### Calculated band gaps for crystals that contain oxygen

For 13 crystals that contain oxygen the calculated band gaps are given below. The calculations used LAK and were run in VASP. Structural relaxation was done beforehand with PBE. The mean atomic mass needs no calculation, since it follows from the formula of each crystal.

| crystal | structure | band gap (eV) | mean atomic mass (u) |
|---|---|---|---|
| Rb2Sn2O5 | P4/mmm | 0.000 | 54 |
| BiVO4 | P-4m2 | 0.000 | 54 |
| Sr2ZrVO6 | P4/mmm | 0.000 | 41 |
| SrNbO3 | cubic perovskite | 0.000 | 46 |
| NbVO5 | Pmn2_1 | 2.238 | 32 |
| TaSbO5 | Pmc2_1 | 2.297 | 55 |
| TiO2 | rutile | 2.340 | 27 |
| La2Ti3ZnO10 | I-4m2 | 2.773 | 40 |
| ZrSn2Pb3O9 | P-3m1 | 3.173 | 73 |
| La3NbO7 | Cmmm | 3.396 | 57 |
| TaNbAl2O8 | I-4 | 3.569 | 38 |
| Zr3Hf2O10 | R-3m | 4.024 | 53 |
| ScAlO3 | R32 | 5.157 | 24 |

Although BiVO4 and Zr3Hf2O10 share nearly the same mean atomic mass (54 u, 53 u), they differ clearly in band gap (0.000 eV, 4.024 eV). Across these crystals, the band gap does not follow the mean atomic mass in any obvious way. Taking the 3 crystals that contain vanadium separately, their mean band gap comes to 0.746 eV, while the others average 2.673 eV.